The following table contains calculated Poisson's ratio and bulk modulus for 10 crystals of two elements. All calculations used PBEsol and were run in the unnamed plane-wave code.

```
crystal              Poisson's ratio  bulk modulus (GPa)
MnCo2 (cubic Laves)            0.329              184.22
VCu2 (Immm)                    0.377              186.76
Pt4W (I4/m)                    0.321              308.28
CuRh3 (P-6m2)                  0.318              254.60
Ag5Pt3 (R-3m)                  0.366              176.42
PaN (rock salt)                0.325              241.07
CaF2 (Pnnm)                    0.343               68.08
YS (rock salt)                 0.302              103.94
Fe3Ag (Cu3Au type)             0.344              179.44
Au4W (I4/m)                    0.412              206.83
```

Across the table, the Poisson's ratio is highest for Au4W (0.412) and lowest for YS (0.302). Within this set, the bulk modulus shows no systematic dependence on the Poisson's ratio. Although the Poisson's ratio is nearly identical for CaF2 (0.343) and Fe3Ag (0.344), their bulk moduli differ markedly, at 68.08 GPa and 179.44 GPa.